**Elastic constant C11, density, bulk modulus and volume per atom of crystals that contain niobium**

We begin with a table of 6 crystals that contain niobium and their elastic constant C11, density, bulk modulus and volume per atom. The values come from calculations with PBEsol, carried out in VASP.

```
crystal                    C11 (GPa)  density (g/cm³)  bulk modulus (GPa)  volume per atom (Å³)
NbMo2 (CdI2 type)              386.5            9.879               248.5                  16.0
NbMo3 (P4/mmm)                 397.6           10.004               257.5                  15.8
BaNbO3 (cubic perovskite)      356.3            6.795               186.2                  13.6
NbAlNi2 (Heusler)              238.5            7.583               199.0                  13.0
NbGaFe2 (Heusler)              383.9            9.139               236.7                  12.5
Sc3NbN4 (Pm-3m)                526.5            5.441               248.4                  10.8
```

Among the crystals in the table, NbMo3 has the highest density (10.004 g/cm³), and Sc3NbN4 has the lowest density (5.441 g/cm³). There is a tendency in the table for the volume per atom to be larger where the density is higher. An exception is NbGaFe2. Its density (9.139 g/cm³) is higher than that of BaNbO3 (6.795 g/cm³), while its volume per atom (12.5 Å³) is smaller than that of BaNbO3 (13.6 Å³). Recall that density equals mean atomic mass over volume per atom. Taking the mass in u and the volume in Å³, a factor of 1.6605 turns this ratio into g/cm³.